### Comparing crystals that contain arsenic by static permittivity and bulk modulus

What follows is a set of 9 crystals that contain arsenic, with the static permittivity and bulk modulus of each worked out by calculation with PBE in Quantum ESPRESSO.

```
crystal	static relative permittivity	bulk modulus (GPa)
BAs (zinc blende)	10	131.89
Al2B3As5 (C2)	12	97.39
Al4AsP3 (Amm2)	11	78.48
Al4AsP3 (Cm)	11	78.45
Al2AsP (Pm)	11	74.49
Al3As2P (Imm2)	11	72.08
NaBeAs (half-Heusler)	13	56.55
Li3As (Fm-3m)	22	37.77
K4Ag2SbAs (Amm2)	13	18.18
```

Where the bulk modulus is higher, the static permittivity is usually lower. The trend is not without exceptions. The bulk modulus of Al2B3As5 is higher than that of Al2AsP, 97.39 GPa compared with 74.49 GPa, but the static permittivity of Al2B3As5 is higher: 12 against 11.